**Point defects in crystals that contain tungsten and their calculated distance to the site's neighbours and substitution energy**

The entries in the table are the distance to the site's neighbours and substitution energy of 15 point defects in crystals that contain tungsten, computed with PBE+D3(BJ) in VASP.

| crystal | crystal structure | defect | mean distance to neighbours (Å) | substitution energy (eV) |
|---|---|---|---|---|
| WMo3TeS7 | P3m1 | V-doped, cell of 36 atoms | 2.495 | 0.043 |
| TaReW2Se8 | Pmm2 | Cr-doped, cell of 24 atoms | 2.479 | 0.251 |
| VW2MoS8 | Pmm2 | Re-doped, cell of 24 atoms | 2.395 | 0.995 |
| NbW2MoSe8 | P-6m2 | P-doped, cell of 36 atoms | 2.421 | 1.211 |
| WMoSe2S2 | P3m1 | I-doped, cell of 36 atoms | 2.751 | 1.442 |
| Nb2W2Se7S | Pm | As-doped, cell of 24 atoms | 2.608 | 1.614 |
| W2TeSe3 | P-3m1 | I-doped, cell of 36 atoms | 2.807 | 1.658 |
| W2SnS6 | P3m1 | As-doped, cell of 36 atoms | 2.574 | 1.746 |
| W3MoSe5S3 | P3m1 | I-doped, cell of 36 atoms | 2.795 | 1.760 |
| WMoTe2Se2 | P3m1 | Sb-doped, cell of 24 atoms | 2.772 | 1.853 |
| TaWSe2S2 | P-6m2 | Sb-doped, cell of 24 atoms | 2.803 | 2.024 |
| W2Mo2SeS7 | P3m1 | Bi-doped, cell of 48 atoms | 2.865 | 2.116 |
| WMoSe4 | P-6m2 | Sb-doped, +2.4% biaxial strain in the (0001) plane, cell of 24 atoms | 2.672 | 4.250 |
| TaWSe3S | P3m1 | Bi-doped, cell of 24 atoms | 2.740 | 4.323 |
| WMoTeS3 | P3m1 | Bi-doped, cell of 36 atoms | 2.904 | 4.491 |

The distance to the site's neighbours and the substitution energy go roughly hand in hand: a larger distance to the site's neighbours usually comes with a higher substitution energy. An exception is found in I-doped W2TeSe3 and Sb-doped WMoSe4, where the crystal with the larger distance to the site's neighbours, I-doped W2TeSe3 (2.807 Å against 2.672 Å), has the lower substitution energy, 1.658 eV against 4.250 eV. Although the distance to the site's neighbours is almost equal for I-doped WMoSe2S2 (2.751 Å) and Bi-doped TaWSe3S (2.740 Å), the substitution energy differs markedly, 1.442 eV against 4.323 eV. The defects considered here are neutral, and their energies refer to atoms exchanged with the pure elements.